# Longitudinal speed of sound, transverse speed of sound and formation energy of crystals that contain platinum

We calculated the longitudinal speed of sound, transverse speed of sound and formation energy of 13 crystals that contain platinum. The method was PET-OMat-S. The calculations ran in UPET 0.3.1. Unlike the other values, the mean atomic mass is fixed by the formula.

```json
[
  {"crystal": "Pd3Pt2 (C2/m)", "longitudinal speed of sound (km/s)": 4.0, "mean atomic mass (u)": 141.88, "transverse speed of sound (km/s)": 1.6, "formation energy (eV/atom)": -0.04},
  {"crystal": "Mn2Fe3Pt3 (Pmm2)", "longitudinal speed of sound (km/s)": 5.3, "mean atomic mass (u)": 107.83, "transverse speed of sound (km/s)": 2.7, "formation energy (eV/atom)": -0.12},
  {"crystal": "MnPtSb (P-43m)", "longitudinal speed of sound (km/s)": 3.7, "mean atomic mass (u)": 123.93, "transverse speed of sound (km/s)": 1.6, "formation energy (eV/atom)": -0.19},
  {"crystal": "Li2Pd7Pt7 (Cm)", "longitudinal speed of sound (km/s)": 4.1, "mean atomic mass (u)": 132.77, "transverse speed of sound (km/s)": 2.0, "formation energy (eV/atom)": -0.23},
  {"crystal": "PdPtSi2 (P4/mmm)", "longitudinal speed of sound (km/s)": 4.2, "mean atomic mass (u)": 89.42, "transverse speed of sound (km/s)": 0.8, "formation energy (eV/atom)": -0.25},
  {"crystal": "Pd3PtIr2Ge3 (Pm)", "longitudinal speed of sound (km/s)": 4.2, "mean atomic mass (u)": 124.07, "transverse speed of sound (km/s)": 1.8, "formation energy (eV/atom)": -0.34},
  {"crystal": "AlAgPtRh (Pmmm)", "longitudinal speed of sound (km/s)": 4.5, "mean atomic mass (u)": 108.21, "transverse speed of sound (km/s)": 2.0, "formation energy (eV/atom)": -0.40},
  {"crystal": "Pt2SiGe (P2_1)", "longitudinal speed of sound (km/s)": 3.7, "mean atomic mass (u)": 122.72, "transverse speed of sound (km/s)": 1.9, "formation energy (eV/atom)": -0.43},
  {"crystal": "Ni7PtSi3Ge (Pm)", "longitudinal speed of sound (km/s)": 5.0, "mean atomic mass (u)": 63.57, "transverse speed of sound (km/s)": 2.1, "formation energy (eV/atom)": -0.49},
  {"crystal": "Al3Co3CuPt (P4mm)", "longitudinal speed of sound (km/s)": 5.6, "mean atomic mass (u)": 64.55, "transverse speed of sound (km/s)": 3.0, "formation energy (eV/atom)": -0.49},
  {"crystal": "Pt2Ru2Si3Ge (Pm)", "longitudinal speed of sound (km/s)": 5.3, "mean atomic mass (u)": 93.65, "transverse speed of sound (km/s)": 2.8, "formation energy (eV/atom)": -0.58},
  {"crystal": "PdPt3Si4 (Pm)", "longitudinal speed of sound (km/s)": 4.5, "mean atomic mass (u)": 100.50, "transverse speed of sound (km/s)": 1.9, "formation energy (eV/atom)": -0.64},
  {"crystal": "Zr2TiPtSi4 (Pm)", "longitudinal speed of sound (km/s)": 5.5, "mean atomic mass (u)": 67.22, "transverse speed of sound (km/s)": 2.8, "formation energy (eV/atom)": -0.68}
]
```

As a rule, a higher longitudinal speed of sound goes with a higher transverse speed of sound in this table. Not every pair follows the trend. For PdPtSi2, the longitudinal speed of sound is 4.2 km/s and the transverse speed of sound is 0.8 km/s. For Pt2SiGe, they are 3.7 km/s and 1.9 km/s. So PdPtSi2 has the higher longitudinal speed of sound but the lower transverse speed of sound. Averaged over the 5 crystals that contain palladium, the transverse speed of sound is 1.6 km/s. Averaged over the others, it is 2.4 km/s. These calculations do not settle whether each crystal can be made. Several may exist only on paper.